For 12 crystals of space group I4/mmm that contain rubidium I ran PBEsol calculations in Quantum ESPRESSO. The table shows the resulting band gap, mean nearest-neighbour distance and density. The mean atomic mass in the table is taken from the formula and is not a calculation result.

| crystal | mean atomic mass (u) | band gap (eV) | mean nearest-neighbour distance (Å) | density (g/cm³) |
|---|---|---|---|---|
| Rb5Sr2Bi3 | 123.0 | 0.000 | 3.66 | 4.4 |
| RbAuO | 99.5 | 1.386 | 2.29 | 7.0 |
| Rb | 85.5 | 0.000 | 4.82 | 1.6 |
| Rb2SnBr4Cl2 | 75.6 | 1.300 | 2.80 | 3.9 |
| RbFe2As2 | 69.4 | 0.000 | 2.54 | 5.8 |
| Rb4HCl3 | 56.2 | 3.338 | 3.17 | 2.8 |
| RbCuO | 55.0 | 1.144 | 2.15 | 4.3 |
| Rb3Ca2Cl7 | 48.7 | 4.907 | 2.83 | 2.6 |
| Rb2ZnF4 | 44.6 | 4.361 | 2.25 | 4.5 |
| Rb2MnF4 | 43.1 | 2.175 | 2.29 | 4.1 |
| Rb4SrMgZn2F12 | 40.6 | 4.689 | 2.20 | 4.4 |
| Rb2MgF4 | 38.7 | 6.412 | 2.25 | 4.0 |

The mean band gap is 4.409 eV among the 4 crystals that contain fluorine, against 1.509 eV among those that don't. In general, the mean atomic mass goes down as the band gap goes up. Where the band gap is larger, the mean atomic mass tends to be lower. I'd point to RbAuO and RbFe2As2 as one exception. The band gap is 1.386 eV for RbAuO and 0.000 eV for RbFe2As2, while the mean atomic mass is 99.5 u for RbAuO and 69.4 u for RbFe2As2, so the mean atomic mass of RbAuO is higher despite its larger band gap.